# Crystals that contain boron compared by densities of states near the Fermi level

Quantum ESPRESSO 7.5 calculations with PBEsol give the densities of states near the Fermi level of the 10 crystals that contain boron listed here. Mean atomic masses derive from the chemical formulas, not from the calculations.

```
crystal	structure	DOS within 0.2 eV of the Fermi level (states/eV per atom)	mean atomic mass (u)
OsB2	Pmmn	0.21	70.62
MnB	Pnma	0.55	32.87
ReB2	P6_3/mmc	0.21	69.28
NaAg2BN2	I4/mmm	0.18	46.26
GaBPN	Cm	0.14	31.38
InB2P3	Imm2	0.06	38.23
Li2YB2C	I4/mmm	0.31	22.74
AlRe2B2	Cmmm	0.31	84.20
Ta3B4	Immm	0.26	83.73
WB2	P6/mmm	0.46	68.49
```

Across the table, the mean atomic mass gives little indication of the density of states near the Fermi level.